## How crystals of four elements compare in band gap on the k-point mesh, maximum atomic spin moment and formation energy

Using VASP 6.6.1 and PBE+U, we calculated the band gap on the k-point mesh, maximum atomic spin moment and formation energy for 11 crystals of four elements, and the table shows the results. Zero stands for any gap under 0.1 eV. The mean atomic mass is simply worked out from the formula, not calculated like the other properties.

| crystal | structure | gap on the k-point mesh (eV) | mean atomic mass (u) | max. spin moment of an atom (μB) | formation energy (eV/atom) |
|---|---|---|---|---|---|
| Cs2VTlF6 | R-3m | 2.62 | 64 | 1.89 | -2.97 |
| K3MnZn2F9 | P6_3/mmc | 3.18 | 32 | 4.67 | -2.89 |
| CaV2P2O10 | Fdd2 | 1.86 | 24 | 1.09 | -2.82 |
| TiCrBiO5 | C2/m | 2.04 | 49 | 2.93 | -2.36 |
| Li3Cr2NiO6 | C2/m | 0.00 | 23 | 2.81 | -2.12 |
| VCo3AsO8 | C2/m | 2.18 | 33 | 2.73 | -1.74 |
| Gd3CuSnS7 | P6_3 | 1.59 | 73 | 6.86 | -1.70 |
| K3MnPdO4 | Cmcm | 1.40 | 38 | 3.78 | -1.61 |
| Na2Zn4Ni2O7 | P4_2/mnm | 1.03 | 36 | 1.79 | -1.51 |
| Mn2NiCu3O6 | C2/m | 0.00 | 38 | 3.83 | -1.39 |
| Eu6Zn15Al8Si | Fm-3m | 0.00 | 71 | 6.71 | -0.16 |

Crystals with a larger band gap on the k-point mesh tend to have a lower formation energy, though not in every case. K3MnPdO4 and Li3Cr2NiO6 go against this trend. K3MnPdO4 has the larger band gap on the k-point mesh (1.40 eV against 0.00 eV), yet its formation energy is higher, at -1.61 eV/atom against -2.12 eV/atom. The 3 crystals that contain vanadium have a mean formation energy of -2.51 eV/atom, compared with -1.72 eV/atom for the rest.